Debye temperature, formation energy and Poisson's ratio across crystals of two elements

The table lists Debye temperature, formation energy and Poisson's ratio for 13 crystals of two elements, calculated at the HSE06 level with the unnamed plane-wave code.

| crystal | structure | elastic Debye temperature (K) | formation energy (eV/atom) | Poisson's ratio |
|---|---|---|---|---|
| Al2Co | antifluorite | 475.5 | -0.079 | 0.3216 |
| V2Co | I4/mcm | 389.6 | 0.129 | 0.3979 |
| NbGe2 | I4/mmm | 521.0 | -0.321 | 0.1750 |
| Ni2Mo | Immm | 483.7 | 0.062 | 0.3160 |
| TiCu2 | P6/mmm | 404.9 | -0.034 | 0.3074 |
| IrGe | Pnma | 274.8 | -0.449 | 0.3538 |
| AuPb | NiAs type | 125.8 | -0.076 | 0.3891 |
| Mg2C | antifluorite | 817.9 | 0.213 | 0.1576 |
| Al3Co | P6_3/mmc | 586.6 | -0.306 | 0.2736 |
| RuSn2 | I4/mcm | 342.9 | -0.199 | 0.2751 |
| Ti3Ag5 | Amm2 | 262.6 | 0.111 | 0.3304 |
| Y2O3 | Pnma | 502.2 | -3.614 | 0.2913 |
| Sc2O3 | Pnma | 652.3 | -3.582 | 0.2952 |

Crystals with a higher Debye temperature mostly have a lower Poisson's ratio. The trend does not hold for Ni2Mo and RuSn2: with a higher Debye temperature (483.7 K against 342.9 K), Ni2Mo has a higher Poisson's ratio (0.3160 against 0.2751).